Calculations with PET-MAD-S 1.6+D3(BJ) in UPET give the mean nearest-neighbour distance and density of the 13 crystals of space group P-6m2 that contain selenium shown in the table. The mean atomic mass column is derived from the formula of each crystal, not calculated.

<table>
<tr><th>crystal</th><th>mean nearest-neighbour distance (Å)</th><th>density (g/cm³)</th><th>mean atomic mass (u)</th></tr>
<tr><td>Ca3Se2S</td><td>2.910</td><td>3.454</td><td>51.71</td></tr>
<tr><td>Y4As2Se3</td><td>2.826</td><td>4.965</td><td>82.49</td></tr>
<tr><td>GaTlTeSe</td><td>2.628</td><td>6.543</td><td>120.17</td></tr>
<tr><td>WTeSe</td><td>2.629</td><td>9.380</td><td>130.14</td></tr>
<tr><td>Mo2SeS3</td><td>2.425</td><td>5.501</td><td>61.18</td></tr>
<tr><td>In4Se3S</td><td>2.613</td><td>5.305</td><td>91.03</td></tr>
<tr><td>Al2TeSe</td><td>2.545</td><td>3.872</td><td>65.13</td></tr>
<tr><td>Al4Se3S</td><td>2.412</td><td>3.250</td><td>47.11</td></tr>
<tr><td>In2SeS</td><td>2.583</td><td>5.112</td><td>85.17</td></tr>
<tr><td>W2TeSe3</td><td>2.565</td><td>9.274</td><td>122.03</td></tr>
<tr><td>WSeS</td><td>2.468</td><td>8.475</td><td>98.29</td></tr>
<tr><td>WMo3Se8</td><td>2.526</td><td>7.359</td><td>91.95</td></tr>
<tr><td>Ga2TeSe</td><td>2.498</td><td>5.261</td><td>86.50</td></tr>
</table>

A higher density mostly goes with a higher mean atomic mass in this table. Compare Mo2SeS3 and In2SeS: the density is 5.501 g/cm³ for Mo2SeS3 and 5.112 g/cm³ for In2SeS, so Mo2SeS3 has the higher density. Its mean atomic mass, however, is lower: 61.18 u against 85.17 u. Why is In2SeS less dense than Mo2SeS3 despite its heavier atoms? Its atoms take up more room (27.67 Å³ against 18.47 Å³), and density is mean atomic mass over volume per atom. Averaged over the 4 crystals that contain tungsten, the density is 8.622 g/cm³, compared with 4.807 g/cm³ for the remaining crystals.